## Computed minimum direct gaps of crystals that contain gallium

Here 17 crystals that contain gallium are listed with minimum direct gaps. These values were calculated in SIESTA with PBE. The structures used here come from an earlier relaxation with PBEsol. No calculation enters the mean atomic mass. It is fixed by the composition.

```json
[
  {"crystal": "Sr3TaGa3Si2O14", "structure": "P321", "minimum direct gap (eV)": 4.106, "mean atomic mass (u)": 40.57},
  {"crystal": "Al3Ga3WO12", "structure": "R3", "minimum direct gap (eV)": 3.090, "mean atomic mass (u)": 35.05},
  {"crystal": "NaLiGa2Se4", "structure": "C222_1", "minimum direct gap (eV)": 2.027, "mean atomic mass (u)": 60.66},
  {"crystal": "LuGa2InO6", "structure": "P-3m1", "minimum direct gap (eV)": 1.840, "mean atomic mass (u)": 52.52},
  {"crystal": "GaInO3", "structure": "R32", "minimum direct gap (eV)": 1.823, "mean atomic mass (u)": 46.51},
  {"crystal": "Ga3P2N", "structure": "Cmc2_1", "minimum direct gap (eV)": 1.773, "mean atomic mass (u)": 47.52},
  {"crystal": "Al2Ga4AsP5", "structure": "Pmm2", "minimum direct gap (eV)": 1.630, "mean atomic mass (u)": 46.89},
  {"crystal": "NbGaPb2O6", "structure": "P4/mmm", "minimum direct gap (eV)": 1.102, "mean atomic mass (u)": 67.30},
  {"crystal": "AlGaIn2S6", "structure": "R3", "minimum direct gap (eV)": 1.093, "mean atomic mass (u)": 51.87},
  {"crystal": "Ga4InAs2P3", "structure": "R3m", "minimum direct gap (eV)": 0.926, "mean atomic mass (u)": 63.65},
  {"crystal": "GaIn3P4", "structure": "Cm", "minimum direct gap (eV)": 0.822, "mean atomic mass (u)": 67.26},
  {"crystal": "AlGa2Sb3", "structure": "Imm2", "minimum direct gap (eV)": 0.529, "mean atomic mass (u)": 88.62},
  {"crystal": "GaAgSe2", "structure": "I-42d", "minimum direct gap (eV)": 0.458, "mean atomic mass (u)": 83.88},
  {"crystal": "GaAlSb2", "structure": "R3m", "minimum direct gap (eV)": 0.430, "mean atomic mass (u)": 85.06},
  {"crystal": "Ga8AsP7", "structure": "R3", "minimum direct gap (eV)": 0.195, "mean atomic mass (u)": 53.10},
  {"crystal": "Al2Ga2InSb5", "structure": "R3m", "minimum direct gap (eV)": 0.181, "mean atomic mass (u)": 91.70},
  {"crystal": "AlGa7Sb2P6", "structure": "Pm", "minimum direct gap (eV)": 0.155, "mean atomic mass (u)": 59.03}
]
```

The minimum direct gap and the mean atomic mass tend to move in opposite directions in this table. Compare NbGaPb2O6 with Ga8AsP7. The minimum direct gap of NbGaPb2O6 is larger: 1.102 eV against 0.195 eV. The mean atomic mass of NbGaPb2O6 is higher: 67.30 u against 53.10 u. Another departure from the tendency involves AlGa2Sb3 and AlGa7Sb2P6. Of the two, AlGa2Sb3 has the larger minimum direct gap (0.529 eV versus 0.155 eV). Its mean atomic mass is higher, however, with 88.62 u versus 59.03 u for AlGa7Sb2P6. At 4.106 eV, Sr3TaGa3Si2O14 has the largest minimum direct gap in the table. At the other end stands AlGa7Sb2P6, with 0.155 eV. The 5 crystals that contain oxygen have a mean minimum direct gap of 2.392 eV. For the others the mean is 0.852 eV.